# Calculated minimum direct gaps for crystals of space group I4/mmm that contain oxygen

For 7 crystals of space group I4/mmm that contain oxygen we calculated the minimum direct gaps with PBEsol in SIESTA, and the table collects those values. Before these calculations, the crystal structures had already been relaxed with PBE. The mean atomic mass isn't something we calculated. It follows directly from the formula.

```
crystal	minimum direct gap (eV)	mean atomic mass (u)
Zr3Hf2O10	3.4	53
Lu2MgO4	3.2	63
Mg5Zn2O7	3.1	26
La2MgO4	2.6	52
Ta2O5	1.5	63
Sr4Bi2O	0.9	112
Nb2O5	0.9	38
```

For the minimum direct gap, the 3 crystals that contain magnesium give a mean of 3.0 eV, and all the others a mean of 1.7 eV. For minimum direct gap and mean atomic mass, there's no clear pattern across the table.